Point defects in crystals that contain scandium: change in volume per atom and distance to the site's neighbours

Listed here are 12 point defects in crystals that contain scandium with their change in volume per atom and distance to the site's neighbours, calculated with MACE-MPA-0 in MACE.

```
crystal,crystal structure,defect,change in volume (%),mean distance to neighbours (Å)
Sc2S3,Fddd,"Cd-doped, cell of 40 atoms",1.4,2.71
CuScO2,P6_3/mmc,"Se-doped, cell of 32 atoms",1.7,2.26
ScN,rock salt,6.25% C,1.1,2.29
ScAl3O6,R3,16.7% N,2.5,1.99
ScInN2,I4_1/amd,25% Cd,1.1,2.39
ScAlInN3,P3m1,"Zn-doped, cell of 24 atoms",1.6,2.23
ScAl3N4,Pm,6.25% Si,4.8,2.32
YScN2,C2/m,25% Ti,-5.3,2.25
ScRu2,P6_3/mmc,25% Ti,-2.1,3.04
YSc2N3,C2/m,"O-doped, cell of 24 atoms",-0.7,2.38
Sc2AlGaO6,Cm,"N-doped, cell of 40 atoms",0.5,1.99
Sc3Al2N5,R-3m,25% Mg,2.9,2.26
```

Across the table, the distance to the site's neighbours does not predict the change in volume per atom in any clear way. For the 3 crystals that contain oxygen, the mean distance to the site's neighbours is 2.08 Å, against 2.43 Å for the rest. With almost equal distances to the site's neighbours (2.29 Å and 2.25 Å), ScN with 6.25% C and YScN2 with 25% Ti still differ in change in volume per atom: 1.1 % against -5.3 %.